# Volume per atom and minimum optical phonon frequency of selected crystals of space group Pmm2

The following table summarizes calculated volume per atom and minimum optical phonon frequency for 16 crystals of space group Pmm2. The calculations employed PBEsol as implemented in GPAW.

| crystal | volume per atom (Å³) | min. optical phonon at Γ (cm⁻¹) |
|---|---|---|
| ZrSiGe2 | 19.50 | −85 |
| PbSnS2 | 24.78 | −83 |
| Ba2ScTaO6 | 13.88 | −39 |
| BaPbPBr | 42.75 | −35 |
| SrPbPBr | 39.99 | −29 |
| Hg4Te3S | 32.11 | 18 |
| Ba2TaBiO6 | 17.43 | 22 |
| CaMgAsI | 35.78 | 33 |
| BaHf2PbO6 | 14.38 | 35 |
| GaIn3Sb4 | 32.79 | 36 |
| RbYTeO | 32.52 | 50 |
| GaInSbP | 26.88 | 51 |
| AlTlAsP | 24.73 | 59 |
| Al4Sb2AsP | 25.19 | 61 |
| SiGe7 | 22.58 | 70 |
| TaNbP2 | 15.55 | 123 |

The present results reveal no clear association between minimum optical phonon frequency and volume per atom. For the 4 entries that contain lead, the mean minimum optical phonon frequency amounts to −28 cm⁻¹, as against 33 cm⁻¹ for the rest. The highest minimum optical phonon frequency in the table, 123 cm⁻¹, belongs to TaNbP2, and the lowest, −85 cm⁻¹, to ZrSiGe2. Where a phonon frequency in the table is negative, it should be read as imaginary, and the structure is accordingly not stable in this form. The present calculations do not address whether each of these crystals can be prepared, and certain of them are purely hypothetical.